**Crystals of space group P6_3mc: shear modulus and elastic constant C12**

Listed here are 12 crystals of space group P6_3mc with their shear modulus and elastic constant C12. I obtained every value from PBE calculations run in the unnamed code.

```json
[
  {"crystal": "NbSiC2", "shear modulus (GPa)": 93.7, "C12 (GPa)": 108.62},
  {"crystal": "TaC", "shear modulus (GPa)": 62.2, "C12 (GPa)": 181.55},
  {"crystal": "HfTiSbP", "shear modulus (GPa)": 70.0, "C12 (GPa)": 73.37},
  {"crystal": "ZrSiC2", "shear modulus (GPa)": 46.9, "C12 (GPa)": 86.27},
  {"crystal": "CdO", "shear modulus (GPa)": 18.5, "C12 (GPa)": 86.65},
  {"crystal": "Ti2AlN3", "shear modulus (GPa)": 78.0, "C12 (GPa)": 143.36},
  {"crystal": "ZnO", "shear modulus (GPa)": 41.3, "C12 (GPa)": 111.12},
  {"crystal": "HfSiC2", "shear modulus (GPa)": 58.5, "C12 (GPa)": 89.50},
  {"crystal": "SnC", "shear modulus (GPa)": 85.5, "C12 (GPa)": 75.08},
  {"crystal": "ScGa2N3", "shear modulus (GPa)": 68.6, "C12 (GPa)": 103.44},
  {"crystal": "ScNbInC", "shear modulus (GPa)": 86.1, "C12 (GPa)": 65.05},
  {"crystal": "SiC", "shear modulus (GPa)": 185.3, "C12 (GPa)": 105.34}
]
```

The shear modulus and the elastic constant C12 do not follow each other in any clear way here. TaC has the highest elastic constant C12 in the table, at 181.55 GPa, and ScNbInC the lowest, at 65.05 GPa.